# Crystals that contain indium: calculated maximum atomic spin moment and band gap

The table lists the maximum atomic spin moment and band gap of 8 crystals that contain indium, calculated with r2SCAN+rVV10 in VASP 6.6.1. The crystal structures had been relaxed beforehand with PBE. Unlike the other values, the mean atomic mass was not calculated but taken from the formula.

```
crystal             mean atomic mass (u)  max. spin moment of an atom (μB)  band gap (eV)
Li2DyIn (Heusler)                     73                             4.512            0.0
NaMn2InSe4 (I-42m)                    70                             4.331            2.0
NaMn2InTe4 (I-42m)                    95                             4.317            1.7
NaMn2InS4 (I-42m)                     47                             4.287            2.3
InFe3O6 (R3)                          38                             4.052            1.5
CrInO3 (R3c)                          43                             2.889            1.8
CrInO3 (Pna2_1)                       43                             2.880            1.4
InCuF4 (R-3m)                         42                             0.120            0.0
```

Crystals with a larger maximum atomic spin moment tend to have a higher mean atomic mass as well, though not without exceptions. An exception is seen for InFe3O6 and CrInO3 (Pna2_1): InFe3O6 has the larger maximum atomic spin moment of the two (4.052 μB against 2.880 μB), yet its mean atomic mass is lower (38 u against 43 u).

Averaged over the 3 crystals that contain sodium, the maximum atomic spin moment is 4.312 μB. For the remaining crystals the average is 2.891 μB. NaMn2InTe4 and NaMn2InS4 have nearly the same maximum atomic spin moment (4.317 μB and 4.287 μB) but clearly different values of the mean atomic mass (95 u and 47 u). Steps down the group do not change the maximum atomic spin moment monotonically, as the series NaMn2InS4 4.287 μB, NaMn2InSe4 4.331 μB, NaMn2InTe4 4.317 μB shows. It should be kept in mind that some of these crystals are known only from calculations. Whether all of them can be made is not shown here.